### Values of volume per atom, formation energy and density calculated for crystals that contain tin

We calculated the volume per atom, formation energy and density of 9 crystals that contain tin with MS-PBEl in VASP 6.6.1 and list the results below. The column of mean atomic mass is fixed by the composition and does not depend on the calculations.

```json
[
  {"crystal": "BaFe2SnO6 (P4/mmm)", "volume per atom (Å³)": 11.860, "formation energy (eV/atom)": -1.417, "mean atomic mass (u)": 46.4, "density (g/cm³)": 6.49},
  {"crystal": "ZrSn3O8 (I-42m)", "volume per atom (Å³)": 11.697, "formation energy (eV/atom)": -1.925, "mean atomic mass (u)": 47.9, "density (g/cm³)": 6.81},
  {"crystal": "BaGa2SnO6 (P4/mmm)", "volume per atom (Å³)": 11.866, "formation energy (eV/atom)": -1.492, "mean atomic mass (u)": 49.1, "density (g/cm³)": 6.88},
  {"crystal": "CeSnO4 (P4/nmm)", "volume per atom (Å³)": 12.340, "formation energy (eV/atom)": -2.315, "mean atomic mass (u)": 53.8, "density (g/cm³)": 7.24},
  {"crystal": "V6AlSn (Pm-3)", "volume per atom (Å³)": 14.462, "formation energy (eV/atom)": -0.131, "mean atomic mass (u)": 56.4, "density (g/cm³)": 6.48},
  {"crystal": "V6SiSn (Pm-3)", "volume per atom (Å³)": 13.995, "formation energy (eV/atom)": -0.265, "mean atomic mass (u)": 56.6, "density (g/cm³)": 6.71},
  {"crystal": "V2Sn (I4/mmm)", "volume per atom (Å³)": 15.714, "formation energy (eV/atom)": -0.144, "mean atomic mass (u)": 73.5, "density (g/cm³)": 7.77},
  {"crystal": "Si5Sn7 (Pm)", "volume per atom (Å³)": 28.216, "formation energy (eV/atom)": 0.169, "mean atomic mass (u)": 80.9, "density (g/cm³)": 4.76},
  {"crystal": "Cd4GeSn3As8 (C2)", "volume per atom (Å³)": 28.045, "formation energy (eV/atom)": -0.110, "mean atomic mass (u)": 92.4, "density (g/cm³)": 5.47}
]
```

The density broadly decreases as the formation energy increases across the table. The trend does not hold for V2Sn relative to ZrSn3O8. The formation energy is higher for V2Sn (-0.144 eV/atom) than for ZrSn3O8 (-1.925 eV/atom), while the density is higher for V2Sn (7.77 g/cm³) than for ZrSn3O8 (6.81 g/cm³). At the top of the density scale stands V2Sn with 7.77 g/cm³, at the bottom Si5Sn7 with 4.76 g/cm³.